Listed below are the volume per atom and formation energy of 12 crystals that contain titanium. The numbers come from calculations with r2SCAN as the method and VASP 6.6.1 as the code. Unlike the other columns, the mean atomic mass needs no calculation. It is fixed by the chemical formula. Not all of the crystals here are known to be makeable. Some exist only on paper, and the calculations do not settle the question.

```json
[
  {"crystal": "TiC3O8", "structure": "C2", "volume per atom (Å³)": 8.883, "mean atomic mass (u)": 17.7, "formation energy (eV/atom)": -1.495},
  {"crystal": "Mg2TiSiO6", "structure": "Cm", "volume per atom (Å³)": 10.798, "mean atomic mass (u)": 22.1, "formation energy (eV/atom)": -3.107},
  {"crystal": "TiAlO3", "structure": "R3c", "volume per atom (Å³)": 9.504, "mean atomic mass (u)": 24.6, "formation energy (eV/atom)": -3.163},
  {"crystal": "CaTiO3", "structure": "I4/mcm", "volume per atom (Å³)": 11.248, "mean atomic mass (u)": 27.2, "formation energy (eV/atom)": -3.471},
  {"crystal": "TiAl6Mo", "structure": "C2/m", "volume per atom (Å³)": 15.134, "mean atomic mass (u)": 38.2, "formation energy (eV/atom)": -0.412},
  {"crystal": "TiNb2N3", "structure": "P-3m1", "volume per atom (Å³)": 10.331, "mean atomic mass (u)": 45.9, "formation energy (eV/atom)": -1.436},
  {"crystal": "Ti2SiGe", "structure": "P2_1/c", "volume per atom (Å³)": 15.348, "mean atomic mass (u)": 49.1, "formation energy (eV/atom)": -0.711},
  {"crystal": "TiNi", "structure": "CsCl type", "volume per atom (Å³)": 13.348, "mean atomic mass (u)": 53.3, "formation energy (eV/atom)": -0.339},
  {"crystal": "HfTiMo2Si8", "structure": "P2", "volume per atom (Å³)": 14.177, "mean atomic mass (u)": 53.6, "formation energy (eV/atom)": -0.411},
  {"crystal": "Ti2Cu3", "structure": "I4/mmm", "volume per atom (Å³)": 13.689, "mean atomic mass (u)": 57.3, "formation energy (eV/atom)": -0.094},
  {"crystal": "TiTaSi", "structure": "Ima2", "volume per atom (Å³)": 15.677, "mean atomic mass (u)": 85.6, "formation energy (eV/atom)": -0.685},
  {"crystal": "Ba3ZrTi2Se9", "structure": "P4mm", "volume per atom (Å³)": 27.116, "mean atomic mass (u)": 87.3, "formation energy (eV/atom)": -1.732}
]
```

Crystals with a higher mean atomic mass tend to have a larger volume per atom as well. The mean atomic mass of TiNi is higher than that of TiAl6Mo, 53.3 u compared with 38.2 u, and still its volume per atom is smaller: 13.348 Å³ for TiNi, 15.134 Å³ for TiAl6Mo. A further exception is Ti2Cu3: its mean atomic mass of 57.3 u is higher than that of Ti2SiGe (49.1 u), yet its volume per atom of 13.689 Å³ is smaller than that of Ti2SiGe, which is 15.348 Å³. TiTaSi and Ba3ZrTi2Se9 sit almost level in mean atomic mass (85.6 u and 87.3 u), while their volume per atom values, 15.677 Å³ and 27.116 Å³, are well apart. In the volume per atom column, the top value is found for Ba3ZrTi2Se9 and the bottom value for TiC3O8, 27.116 Å³ and 8.883 Å³ respectively. A mean volume per atom of 10.108 Å³ is found for the 4 crystals that contain oxygen, compared with 15.602 Å³ for all others.